The table lists the density of states near the Fermi level and volume per atom of 13 crystals of space group Pmmm. All values were calculated with PBEsol in the unnamed code.

| crystal | DOS within 0.2 eV of the Fermi level (states/eV per atom) | volume per atom (Å³) |
|---|---|---|
| HfTi3N4 | 0.378 | 9.9 |
| MnFeCo2 | 1.281 | 10.1 |
| Fe2Ni4PdIr | 0.908 | 11.8 |
| CoNiMo2 | 0.770 | 12.6 |
| VNiPt | 0.799 | 12.7 |
| TaCoSi2 | 0.662 | 12.9 |
| HfCoSi2 | 0.558 | 13.6 |
| Ti3VSi4 | 0.626 | 13.8 |
| TiNbCu2 | 0.909 | 14.1 |
| Ti3TaSi4 | 0.580 | 14.5 |
| Ti2SiGe | 0.580 | 14.9 |
| Nb3AgPtW3 | 0.968 | 16.3 |
| CaZrAsBr | 0.708 | 22.4 |

MnFeCo2 has the highest density of states near the Fermi level in the table, 1.281 states/eV per atom. The lowest density of states near the Fermi level belongs to HfTi3N4, with 0.378 states/eV per atom. Is the density of states near the Fermi level related to the volume per atom here? The table shows no clear link. The mean density of states near the Fermi level is 0.601 states/eV per atom for the 5 crystals that contain silicon. For the others it is 0.840 states/eV per atom.